Below are the band gap, density and lattice parameter a of 14 crystals with the fluorite structure. All values come from MS2 calculations run in VASP.

| crystal | band gap (eV) | density (g/cm³) | a (Å) |
|---|---|---|---|
| SrF2 | 7.249 | 4.3 | 5.8059 |
| SrCl2 | 5.985 | 3.1 | 6.9982 |
| HfO2 | 3.999 | 11.0 | 5.0240 |
| CdF2 | 3.293 | 6.3 | 5.4081 |
| CeO2 | 2.123 | 7.2 | 5.4143 |
| TiO2 | 1.624 | 4.8 | 4.8053 |
| SrH2 | 1.323 | 3.0 | 5.8593 |
| SnO2 | 0.534 | 7.7 | 5.0612 |
| ScH2 | 0.000 | 2.9 | 4.7633 |
| PtSn2 | 0.000 | 10.8 | 6.4278 |
| LuH2 | 0.000 | 9.5 | 4.9798 |
| AgSn2 | 0.000 | 7.8 | 6.6615 |
| GeSn2 | 0.000 | 6.4 | 6.8414 |
| AuSn2 | 0.000 | 9.8 | 6.6529 |

The lattice parameter a and the density show no clear relation in this table. HfO2 and SnO2 have nearly the same lattice parameter a, 5.0240 Å and 5.0612 Å, but clearly different densities, 11.0 g/cm³ and 7.7 g/cm³.

SrCl2 has the largest lattice parameter a, 6.9982 Å, while ScH2 has the smallest, 4.7633 Å. Splitting the table gives a mean lattice parameter a of 5.0762 Å for the 4 crystals that contain oxygen and 6.0398 Å for all others.